### Crystals with the cubic perovskite structure: Poisson's ratio and band gap

This memo covers 8 crystals with the cubic perovskite structure. Their Poisson's ratio and band gap were calculated with Quantum ESPRESSO 7.5 using WC, and the results are tabulated below.

| crystal | Poisson's ratio | band gap (eV) |
|---|---|---|
| KCdF3 | 0.3407 | 2.89 |
| TiGeO3 | 0.3050 | 2.00 |
| KZnF3 | 0.3025 | 3.65 |
| SrZrO3 | 0.2597 | 3.30 |
| SrHfO3 | 0.2509 | 3.77 |
| SrSnO3 | 0.2502 | 1.26 |
| SrTiO3 | 0.2392 | 1.85 |
| KMgF3 | 0.2320 | 7.10 |

In this table there is no clear relationship between Poisson's ratio and band gap. At the top of the range for Poisson's ratio is KCdF3, with 0.3407. At the bottom is KMgF3, with 0.2320. For the 4 entries that contain strontium, the mean Poisson's ratio is 0.2500. The remaining entries have a mean of 0.2950.